**Reading a table of crystals that contain silver: band gaps**

Consider the following 17 crystals that contain silver. Their band gaps were calculated using VASP 6.6.1 at the B3LYP level, and the results are given in the table. It should be borne in mind that the atomic positions and cell shapes come from a prior relaxation with r2SCAN. The mean atomic mass is not a result of the calculations. It follows directly from the chemical formula.

```
crystal              mean atomic mass (u)  band gap (eV)
LaScAg2O4 (P2/m)                       58            4.2
CuAgSb2S4 (Pmn2_1)                     68            2.1
AgSbO3 (R-3)                           56            2.1
ZnAg2GeTe2Se2 (P1)                     96            1.3
AlAgS2 (I-42d)                         50            3.5
LaAgO2 (R-3m)                          70            4.7
AlGaAg2S4 (I-4)                        55            3.0
Ag2SO4 (Fddd)                          45            3.3
Ag5Br4F (I4/mmm)                       88            1.7
AgGaS2 (I-42d)                         60            2.5
CuAgSb2Se4 (Pmn2_1)                    91            1.6
Ag4SeSO8 (F222)                        48            2.7
ZnAg2GeTe4 (I-4)                      108            1.1
KAg3Se2 (C2/m)                         87            1.2
Ag5I4F (I4/mmm)                       107            1.7
Ag2SeO4 (Fddd)                         51            2.4
Ag5Cl4F (I4/mmm)                       70            2.1
```

The band gap is largest for LaAgO2 (4.7 eV) and smallest for ZnAg2GeTe4 (1.1 eV). The band gap and the mean atomic mass broadly move in opposite directions: the crystals with a larger band gap are, for the most part, those with a lower mean atomic mass.

Compare LaAgO2 with Ag2SeO4: LaAgO2 has the larger band gap, 4.7 eV as against 2.4 eV, and yet its mean atomic mass (70 u) is higher than that of Ag2SeO4 (51 u). A further case runs against the trend. For LaScAg2O4 the band gap is 4.2 eV and for Ag4SeSO8 it is 2.7 eV, so LaScAg2O4 has the larger band gap. Even so, the mean atomic mass of LaScAg2O4, 58 u, is higher than the 48 u of Ag4SeSO8. Of the crystals listed, 6 contain oxygen. Their mean band gap is 3.2 eV, against 2.0 eV for the others. Calculations of this sort leave open whether all of these crystals can be made. Some of them exist only on paper.